### Computed ionisation energy, electron affinity and band gap for a set of films that contain oxygen

Listed below are the ionisation energy, electron affinity and band gap of 17 films that contain oxygen, as calculated using PBE0@PBE and the GPAW code. The crystal structures had previously been relaxed with PBEsol.

| crystal | crystal structure | film | ionisation energy (eV) | electron affinity (eV) | band gap (eV) |
|---|---|---|---|---|---|
| SnO2(001) | rutile | 4.8 Å | 8.0 | 5.2 | 2.8 |
| SiGeO4(110) | I4_1md | 8.6 Å | 10.2 | 4.6 | 5.7 |
| In2O3(0001) | R-3c | 4.9 Å | 7.2 | 3.8 | 3.4 |
| SiO2(0001) | P3_221 | 10.9 Å | 10.2 | 3.7 | 6.5 |
| SiGeN2O(010) | Cc | 5.6 Å | 7.6 | 3.4 | 4.2 |
| LiInO2(11-20) | R-3m | 4.8 Å | 6.7 | 3.3 | 3.4 |
| GaInO3(0001) | R-3 | 4.7 Å | 7.0 | 3.3 | 3.7 |
| Ta2O5(110) | Cmmm | 11.0 Å | 8.1 | 3.2 | 4.9 |
| HfSiO4(110) | I4_1/amd | 4.6 Å | 9.5 | 2.9 | 6.6 |
| MgGeO3(001) | C2/c | 10.2 Å | 8.1 | 2.9 | 5.2 |
| CO2(0001) | P3_121 | 7.7 Å | 11.0 | 2.6 | 8.4 |
| ZrSiO4(110) | I4_1/amd | 9.4 Å | 9.5 | 2.3 | 7.2 |
| ZrHfO4(010) | Pc | 10.5 Å | 8.8 | 2.3 | 6.6 |
| HfO2(100) | Pca2_1 | 10.4 Å | 8.8 | 2.1 | 6.7 |
| YNbO4(001) | P2/c | 5.3 Å | 8.8 | 2.0 | 6.8 |
| LaNbO4(001) | I4_1/a | 8.6 Å | 8.4 | 1.7 | 6.7 |
| ZrO2(100) | P4_2/nmc | 14.3 Å | 7.3 | 1.2 | 6.1 |

In general, a larger band gap is accompanied by a smaller electron affinity. One departure from the trend involves CO2(0001) and ZrO2(100): CO2(0001) has the larger band gap of the two (8.4 eV versus 6.1 eV) but the larger electron affinity (2.6 eV versus 1.2 eV).